**Maximum zone-centre phonon frequency without LO shift and lattice parameter a of crystals with the rock-salt structure**

The table lists maximum zone-centre phonon frequency without LO shift and lattice parameter a for 8 crystals with the rock-salt structure, calculated with optB88-vdW in SIESTA.

<table>
<tr><th>crystal</th><th>max. phonon at Γ, no LO shift (cm⁻¹)</th><th>a (Å)</th></tr>
<tr><td>TaC</td><td>533.81</td><td>4.4831</td></tr>
<tr><td>NbC</td><td>517.95</td><td>4.4989</td></tr>
<tr><td>TiC</td><td>508.39</td><td>4.3445</td></tr>
<tr><td>HfC</td><td>421.20</td><td>4.6494</td></tr>
<tr><td>ZrC</td><td>420.82</td><td>4.7178</td></tr>
<tr><td>KCl</td><td>151.77</td><td>6.2473</td></tr>
<tr><td>PbS</td><td>76.62</td><td>6.0349</td></tr>
<tr><td>PbTe</td><td>30.54</td><td>6.5902</td></tr>
</table>

In this table, a higher maximum zone-centre phonon frequency without LO shift usually comes with a smaller lattice parameter a. The tendency fails for TaC compared with TiC. Its maximum zone-centre phonon frequency without LO shift is higher (533.81 cm⁻¹ against 508.39 cm⁻¹), but its lattice parameter a is larger (4.4831 Å against 4.3445 Å). Moving down the group, as in TiC 4.3445 Å, ZrC 4.7178 Å, HfC 4.6494 Å, the lattice parameter a does not follow a single direction.